In the table that follows, 7 crystals that contain titanium are listed together with their effective electron mass and band gap, as calculated with GLLB-SC in GPAW. All calculations were performed on structures that had been relaxed with PBEsol beforehand. It should be kept in mind that these calculations say nothing about whether all of the crystals can be made. Some of them exist only on paper.

| crystal | electron mass (mₑ) | band gap (eV) |
|---|---|---|
| Sr2TiPbO6 (P4mm) | 0.4 | 2.2 |
| TiSi2C3 (Cmc2_1) | 0.6 | 2.0 |
| BaCaTi2O6 (P4/mmm) | 0.7 | 3.9 |
| BaTiO3 (cubic perovskite) | 0.8 | 3.8 |
| SrTiO3 (Amm2) | 0.8 | 4.0 |
| Ti3GeO8 (P2/m) | 0.9 | 3.6 |
| Ba2ZrTiO6 (Pmm2) | 1.9 | 4.5 |

The effective electron mass ranges from 0.4 mₑ for Sr2TiPbO6 to 1.9 mₑ for Ba2ZrTiO6. As a rule, though not without exceptions, the crystals with the larger band gaps are also those with the larger effective electron masses. Comparison of BaCaTi2O6 with Ti3GeO8 shows a departure from this pattern. The band gap of BaCaTi2O6 is larger (3.9 eV compared with 3.6 eV), whereas its effective electron mass is smaller (0.7 mₑ compared with 0.9 mₑ). The mean effective electron mass is 1.1 mₑ among the 3 crystals that contain barium and 0.7 mₑ among the remaining ones.